## Results for point defects in crystals that contain gallium: maximum gap near the Fermi level, maximum atomic spin moment and change in volume per atom

The table lists the maximum gap near the Fermi level, maximum atomic spin moment and change in volume per atom of 7 point defects in crystals that contain gallium, calculated with PBE in the unnamed plane-wave code.

```
crystal     crystal structure                      defect  max. gap near the Fermi level (eV)  max. spin moment of an atom (μB)  change in volume (%)
AlGaO3                    R-3                    7.14% Zn                                3.39                               0.1                 0.771
Al2GaInO6                  Cm  Zn-doped, cell of 30 atoms                                2.38                               0.1                 2.613
AlGa2B2N5                Imm2   C-doped, cell of 50 atoms                                2.16                               0.3                 0.629
Al2Ga3InN6                 Cm   C-doped, cell of 36 atoms                                1.26                               0.3                 0.910
GaInCu2O4               P-3m1  Pt-doped, cell of 32 atoms                                0.35                               0.2                 0.283
Al3GaO6                    Cm  Zn-doped, cell of 40 atoms                                3.70                               0.1                 0.589
GaAlN2                   P3m1  Fe-doped, cell of 32 atoms                                0.71                               3.4                 0.128
```

The maximum gap near the Fermi level and the maximum atomic spin moment mostly move in opposite directions: crystals with a larger maximum gap near the Fermi level usually show a smaller maximum atomic spin moment. C-doped AlGa2B2N5 and Pt-doped GaInCu2O4 go against this tendency: C-doped AlGa2B2N5 has the larger maximum gap near the Fermi level of the two (2.16 eV against 0.35 eV), yet its maximum atomic spin moment, 0.3 μB, is larger than that of Pt-doped GaInCu2O4, 0.2 μB. The largest maximum gap near the Fermi level in the table belongs to Zn-doped Al3GaO6, the smallest maximum gap near the Fermi level to Pt-doped GaInCu2O4. The 3 crystals that contain indium have a mean maximum gap near the Fermi level of 1.33 eV, the others one of 2.49 eV.